Values of density of states near the Fermi level and work function across films that contain nickel

For 8 films that contain nickel, the density of states near the Fermi level and work function were calculated with RPBE using Quantum ESPRESSO 7.5 and are given below. The crystal structures were relaxed beforehand with PBE.

```
crystal          crystal structure                    film  DOS within 0.2 eV of the Fermi level (states/eV per atom)  work function (eV)
MnNi3(111)              Cu3Au type                   8.2 Å                                                       1.01               4.586
Ni2SiGe(100)                Pmn2_1                   5.1 Å                                                       0.49               4.370
Al4Ni3(001)                   C2/m                  13.7 Å                                                       0.55               4.282
TiNbNi2Si4(100)                  –  8 Å, Nb at the surface                                                       0.52               4.253
TiNiSi2(100)                     –  8 Å, Ti at the surface                                                       0.47               4.201
Hf2NiRu(110)                P4/mmm                   9.1 Å                                                       0.83               4.011
HfTiNi2Si4(100)                  –  8 Å, Hf at the surface                                                       0.39               3.962
ZrTiNi2Si4(100)                  –  8 Å, Zr at the surface                                                       0.39               3.829
```

A higher density of states near the Fermi level mostly goes with a larger work function. Compared with Ni2SiGe(100), Hf2NiRu(110) has a higher density of states near the Fermi level, 0.83 states/eV per atom against 0.49 states/eV per atom, and nevertheless a smaller work function, 4.011 eV against 4.370 eV. The 4 crystals that contain titanium have a mean work function of 4.061 eV, the others one of 4.312 eV.